For 10 crystals that contain oxygen, the band gaps come from calculations with PBE in GPAW 26.7.0. The table collects them. These calculations start from structures relaxed with a different method, LDA. Unlike the other columns, the mean atomic mass was not calculated. It is taken from the formula.

| crystal | structure | band gap (eV) | mean atomic mass (u) |
|---|---|---|---|
| TiO2 | I4_1/amd | 2.2 | 26.62 |
| SiGeO4 | I4_1md | 3.3 | 27.45 |
| Li2MoSnO6 | R-3 | 2.4 | 32.45 |
| Li2NbSbO6 | R3 | 3.2 | 32.45 |
| WMoO6 | Imma | 0.0 | 46.97 |
| LaScAlBiO6 | R3 | 3.0 | 51.58 |
| LaYO3 | P-3m1 | 4.0 | 55.16 |
| ScAlBi2O6 | R3 | 3.0 | 58.59 |
| ZrTiPb2O6 | I4mm | 2.2 | 64.95 |
| ZrHf2Pb3O9 | P4/mmm | 2.4 | 80.92 |

In this table, the mean atomic mass and the band gap show no clear relation. The largest band gap belongs to LaYO3, at 4.0 eV. The smallest belongs to WMoO6, at 0.0 eV.